### Films with (001) faces: work function and density of states near the Fermi level

This table covers 11 films with (001) faces. Listed are work function and density of states near the Fermi level, calculated at the PW91 level with SIESTA 5.4.2. Geometries come from an earlier relaxation with PBE.

\begin{tabular}{lrrrr}
\hline
crystal & crystal structure & film & work function (eV) & DOS within 0.2 eV of the Fermi level (states/eV per atom) \\
\hline
RhGe(001) & Pnma & 9.7 Å & 4.37 & 0.560 \\
Ni3Sn4(001) & C2/m & 15.3 Å & 4.08 & 0.556 \\
AlPt(001) & P2\_13 & 9.8 Å & 4.43 & 0.288 \\
InTe(001) & rock salt & 12.6 Å & 4.38 & 0.433 \\
CoRu(001) & P2/m & 6.4 Å & 4.78 & 1.584 \\
CoPd(001) & Fd-3m & 7.5 Å & 4.57 & 1.272 \\
TaW2(001) & Fmmm & 20.4 Å & 4.48 & 0.554 \\
Ni3Sn2(001) & Pnma & 12.3 Å & 4.40 & 0.676 \\
NiSi(001) & P2\_13 & 11.3 Å & 4.62 & 0.368 \\
W3Si4Ge2(001) & – & 12 Å, Ge at the surface & 4.43 & 0.640 \\
Ti3Sn(001) & Cmcm & 7.1 Å & 3.88 & 1.831 \\
\hline
\end{tabular}

No clear link between density of states near the Fermi level and work function appears in these data. The highest density of states near the Fermi level in the table belongs to Ti3Sn(001) at 1.831 states/eV per atom, the lowest to AlPt(001) at 0.288 states/eV per atom.